## A table of crystals that contain arsenic with longitudinal speed of sound, transverse speed of sound, Poisson's ratio and volume per atom

The longitudinal speed of sound, transverse speed of sound, Poisson's ratio and volume per atom below are computed values. We got them with PET-MAD-S 1.6 in UPET, for 17 crystals that contain arsenic.

```
crystal                longitudinal speed of sound (km/s)  transverse speed of sound (km/s)  Poisson's ratio  volume per atom (Å³)
TaNb3Sb2As2 (Cm)                                     5.16                              2.89            0.271                  19.4
Al3AsPN (Imm2)                                       7.48                              4.31            0.252                  17.2
NaAsNF (R3m)                                         5.10                              2.66            0.313                  12.8
Al2GaIn3Sb3As3 (Cm)                                  4.09                              2.23            0.287                  28.7
MgGeSbAs (P-4)                                       4.19                              2.23            0.303                  27.9
Al2Ga3InAsN5 (P3)                                    7.04                              3.96            0.269                  13.1
Ta2Nb2As3P (P1)                                      5.44                              3.12            0.256                  17.1
Al3AsP2 (C222_1)                                     6.90                              3.98            0.251                  21.3
GaAs (NiAs type)                                     4.05                              1.50            0.421                  19.2
Be2SiSnSbAs3 (P1)                                    5.09                              3.04            0.223                  21.9
Al4Sb2AsP (Pm)                                       5.34                              3.05            0.257                  25.3
Al2GaSb2As (I-4m2)                                   4.66                              2.67            0.257                  27.0
Ba4CdSnAs4 (Cm)                                      3.31                              1.85            0.272                  33.4
AlGaIn2Bi2As2 (Pmm2)                                 3.58                              1.98            0.280                  30.1
Al3GaSb2As2 (Pmm2)                                   4.87                              2.77            0.260                  26.0
ZnSnSbAs (I2_12_12_1)                                3.96                              2.21            0.272                  28.3
In5As3P2 (Imm2)                                      4.24                              2.24            0.306                  27.3
```

The transverse speed of sound and the Poisson's ratio mostly pull in opposite directions. The crystals with the higher transverse speed of sound tend to have the lower Poisson's ratio. The trend isn't perfect. Compare NaAsNF with Ba4CdSnAs4. Transverse speed of sound: 2.66 km/s and 1.85 km/s. Poisson's ratio: 0.313 and 0.272. So NaAsNF has the higher transverse speed of sound, but its Poisson's ratio is higher.